We calculated the band gaps of 10 crystals of space group Imm2 that contain antimony. The method was revTPSS, and the program was VASP. The results fill the table below. The structures themselves were not relaxed here. That was done before, with r2SCAN. Unlike the other values, the mean atomic mass is fixed by the formula alone.

| crystal | mean atomic mass (u) | band gap (eV) |
|---|---|---|
| In3Sb2As | 110 | 0.00 |
| SbAsTe2Se | 106 | 0.00 |
| Ga5Sb4N | 85 | 0.00 |
| GaIn2SbAs2 | 95 | 0.00 |
| BiSbTe2Se | 133 | 0.00 |
| AlIn2Sb2As | 96 | 0.19 |
| AlGa2Sb2As | 81 | 0.31 |
| AlGa4Sb5 | 91 | 0.42 |
| AlGa2SbAs2 | 73 | 0.59 |
| Al4GaSb5 | 79 | 1.05 |

Group the crystals by whether they contain aluminium. The 5 that do have a mean band gap of 0.51 eV. The others have 0.00 eV. The band gap and the mean atomic mass tend to move in opposite directions. Where the band gap is larger, the mean atomic mass is usually lower. Not every crystal fits. AlIn2Sb2As has a larger band gap than Ga5Sb4N, 0.19 eV against 0.00 eV. Yet its mean atomic mass is higher, 96 u against 85 u.

Whether all of these crystals can be made is a separate question. These calculations do not answer it. Some of the crystals are known only on paper.